Crystals of space group I-4m2 that contain oxygen: longitudinal speed of sound, Poisson's ratio and heat capacity at 300 K

The table below lists 9 crystals of space group I-4m2 that contain oxygen with their longitudinal speed of sound, Poisson's ratio and heat capacity at 300 K, all calculated with PET-OMAD-S in UPET 0.3.1.

```
crystal    longitudinal speed of sound (km/s)  Poisson's ratio  isobaric heat capacity at 300 K (J/(K·mol of atoms))
YScP2O8                                 7.762            0.292                                                 16.77
LuYP2O8                                 6.589            0.279                                                 17.10
LuScP2O8                                7.053            0.290                                                 17.13
Y2AsPO8                                 6.858            0.310                                                 17.81
LuYV2O8                                 6.041            0.319                                                 19.01
LaYV2O8                                 6.207            0.331                                                 19.07
Lu2VAsO8                                5.285            0.291                                                 19.17
Zn2CdO3                                 5.208            0.396                                                 20.66
BaSrCu4O4                               4.270            0.354                                                 21.95
```

Crystals with a higher Poisson's ratio mostly have a higher heat capacity at 300 K as well, although this is a tendency rather than a strict rule. Not every pair follows this. Although YScP2O8 has a higher Poisson's ratio than LuScP2O8 (0.292 against 0.290), its heat capacity at 300 K is lower (16.77 J/(K·mol of atoms) against 17.13 J/(K·mol of atoms)).

Y2AsPO8 and Lu2VAsO8 form a further exception. The Poisson's ratio of Y2AsPO8 is higher (0.310 against 0.291 for Lu2VAsO8), while the heat capacity at 300 K of Y2AsPO8 is lower, with 17.81 J/(K·mol of atoms) against 19.17 J/(K·mol of atoms). The 4 crystals that contain phosphorus have a mean Poisson's ratio of 0.293, while the others have a mean of 0.338. The Poisson's ratio ranges from 0.279 for LuYP2O8 up to 0.396 for Zn2CdO3.